**Crystals of space group R-3m: minimum direct gap, mean nearest-neighbour distance and density**

The table lists minimum direct gap, mean nearest-neighbour distance and density for 11 crystals of space group R-3m, calculated with vdW-DF-C09 in SIESTA 5.4.2.

```
crystal  minimum direct gap (eV)  mean nearest-neighbour distance (Å)  density (g/cm³)
HgPbO2                     1.688                               2.1235            9.093
SrHgO2                     2.824                               2.1035            6.829
Tl2BrCl                    2.114                               3.2080            6.434
LiRhO2                     1.391                               2.0888            6.266
GaHO2                      0.876                               1.9890            5.412
CsLaSe2                    2.349                               3.1616            5.106
LiCoO2                     0.933                               1.9609            5.088
CsYSe2                     2.461                               3.0343            5.057
CsScSe2                    1.954                               2.9205            4.955
ZrNCl                      2.079                               2.3324            4.568
GaS                        1.476                               2.3618            3.915
```

The largest minimum direct gap in the table belongs to SrHgO2 (2.824 eV), the smallest to GaHO2 (0.876 eV). On the whole, mean nearest-neighbour distance follows minimum direct gap. Entries with a larger minimum direct gap mostly show a larger mean nearest-neighbour distance. Compare SrHgO2 (minimum direct gap 2.824 eV, mean nearest-neighbour distance 2.1035 Å) with CsScSe2 (minimum direct gap 1.954 eV, mean nearest-neighbour distance 2.9205 Å). Here the crystal with the larger minimum direct gap has the smaller mean nearest-neighbour distance. Tl2BrCl and ZrNCl have nearly the same minimum direct gap (2.114 eV and 2.079 eV) but clearly different mean nearest-neighbour distances (3.2080 Å and 2.3324 Å). Averaged over the 3 crystals that contain selenium, the minimum direct gap is 2.255 eV. Averaged over the rest, it is 1.673 eV.